# Minimum direct gaps for crystals that contain selenium

The data set covers 9 crystals that contain selenium. Their minimum direct gaps are computed values, from PBEsol+D3(BJ) calculations run in SIESTA 5.4.2. The crystal structures had been relaxed beforehand with PBE, not with the method used for these calculations. Mean atomic mass depends only on the formula, so it is listed as given rather than computed.

\begin{tabular}{lrr}
\hline
crystal & minimum direct gap (eV) & mean atomic mass (u) \\
\hline
Mg2SeS (R3m) & 2.6 & 40 \\
MgZn3Se2S2 (P3m1) & 1.5 & 55 \\
Zn5CdSeS5 (P3m1) & 1.3 & 57 \\
AlAgSeS (Cc) & 1.5 & 61 \\
Zn5TeSeS3 (Imm2) & 1.1 & 63 \\
Zn3Se2S (P3m1) & 1.4 & 64 \\
Mg7Te6Se (R-3m) & 1.1 & 72 \\
KInSe2 (I-42d) & 1.4 & 78 \\
Cd5Te2Se3 (Imm2) & 0.3 & 105 \\
\hline
\end{tabular}

The values of minimum direct gap span from 0.3 eV (Cd5Te2Se3) up to 2.6 eV (Mg2SeS). In most cases, the entries with a higher mean atomic mass are those with a smaller minimum direct gap. One counter-example is KInSe2, whose mean atomic mass of 78 u is higher than the 63 u of Zn5TeSeS3. Even so, its minimum direct gap is larger, at 1.4 eV compared with 1.1 eV.